Crystals of three elements and their minimum direct gap and effective electron mass

For 12 crystals of three elements, minimum direct gap and effective electron mass were calculated with VASP 6.6.1 at the PBEsol level, and the results are collected below. Mean atomic masses were taken from the formulas, not from the calculations.

| crystal | minimum direct gap (eV) | electron mass (mₑ) | mean atomic mass (u) |
|---|---|---|---|
| MgTa2O6 (Cmmm) | 2.49 | 0.91 | 54 |
| CdSe2O5 (C2/c) | 3.29 | 0.81 | 44 |
| Hf2Si3C5 (R3m) | 1.20 | 0.68 | 50 |
| YAlN2 (C2) | 2.14 | 0.66 | 36 |
| SrZrO3 (P6_3/mmc) | 3.35 | 0.64 | 45 |
| AlB5N6 (R3) | 5.42 | 0.45 | 14 |
| MgSiO3 (C2/c) | 4.73 | 0.43 | 20 |
| Al3BN4 (Pm) | 4.26 | 0.39 | 18 |
| Li2PtH4 (I4/mmm) | 2.23 | 0.35 | 30 |
| Sc2Cd3O6 (R3m) | 0.94 | 0.26 | 48 |
| Al2HgS4 (I-4) | 2.16 | 0.25 | 55 |
| Zn3Te2S (Cmc2_1) | 1.49 | 0.11 | 81 |

Among these crystals, AlB5N6 has the largest minimum direct gap (5.42 eV) and Sc2Cd3O6 the smallest (0.94 eV). As a rule, a higher mean atomic mass goes along with a smaller minimum direct gap in this table. For MgTa2O6 and YAlN2, things go the other way: MgTa2O6 leads in mean atomic mass with 54 u against 36 u, but its minimum direct gap is larger, at 2.49 eV compared with 2.14 eV. Averaged over the 3 crystals that contain nitrogen, the minimum direct gap is 3.94 eV, compared with 2.43 eV for all others.